## Distance to the site's neighbours and change in volume per atom across magnesium-doped crystals that contain silver

For 8 magnesium-doped crystals that contain silver, the table gives the distance to the site's neighbours and change in volume per atom as calculated with PBE in VASP 6.6.1.

```
crystal    crystal structure                      defect  mean distance to neighbours (Å)  change in volume (%)
KLi2AgF4                 I-4  Mg-doped, cell of 32 atoms                           1.9612                   0.9
VCdAgO4                 Pnma  Mg-doped, cell of 28 atoms                           2.0699                  -1.3
LiTa2AgO6                 R3  Mg-doped, cell of 40 atoms                           2.1812                  -0.2
AgCl               rock salt  Mg-doped, cell of 32 atoms                           2.5467                   1.8
Na3Ag2Cl5               R-3m  Mg-doped, cell of 30 atoms                           2.5669                   2.0
Zn2Ag3                  R-3m  Mg-doped, cell of 35 atoms                           2.8832                   0.7
Ag                       fcc  Mg-doped, cell of 27 atoms                           2.9251                   0.0
AgSbTe2                 R-3m  Mg-doped, cell of 28 atoms                           2.9867                   0.9
```

The change in volume per atom says little about the distance to the site's neighbours in this set of crystals. Mg-doped Na3Ag2Cl5 has the largest change in volume per atom in the table, 2.0 %, and Mg-doped VCdAgO4 the smallest change in volume per atom, -1.3 %.